Transverse speed of sound and lattice parameter c of crystals with the hcp structure

The transverse speed of sound and lattice parameter c shown here were obtained from PET-OMat-S calculations in UPET 0.3.1 for 14 crystals with the hcp structure.

| crystal | transverse speed of sound (km/s) | c (Å) |
|---|---|---|
| Be | 8.155 | 3.555 |
| Fe | 3.784 | 3.883 |
| Co | 3.205 | 4.011 |
| Ni | 2.928 | 4.073 |
| Cu | 2.319 | 4.190 |
| Os | 3.308 | 4.354 |
| Re | 2.619 | 4.475 |
| Pt | 1.190 | 4.658 |
| Ag | 1.567 | 4.781 |
| Al | 2.244 | 4.786 |
| Au | 0.842 | 4.882 |
| Li | 2.741 | 4.947 |
| Tl | 0.481 | 5.581 |
| Y | 2.026 | 5.677 |

- The transverse speed of sound ranged from 0.481 km/s for Tl to 8.155 km/s for Be.
- I found that a larger lattice parameter c usually went together with a lower transverse speed of sound.
- An exception to this was Li: its lattice parameter c (4.947 Å) was larger than that of Pt (4.658 Å), but its transverse speed of sound (2.741 km/s) was higher than that of Pt (1.190 km/s).